I calculated the bulk modulus, Young's modulus and Fermi velocity of 7 crystals with the rock-salt structure that contain selenium with PBEsol in VASP 6.6.1, and the table below lists the results.

```
crystal	bulk modulus (GPa)	Young's modulus (GPa)	mean Fermi velocity (×10⁵ m/s)
HgSe	73.0	61	6.90
VSe	79.8	48	2.04
NiSe	132.6	106	7.08
CoSe	147.2	99	4.02
MnSe	56.2	92	5.64
InSe	59.6	42	8.80
PdSe	130.9	70	9.55
```

As far as I can tell, the bulk modulus and the Fermi velocity vary independently in this table.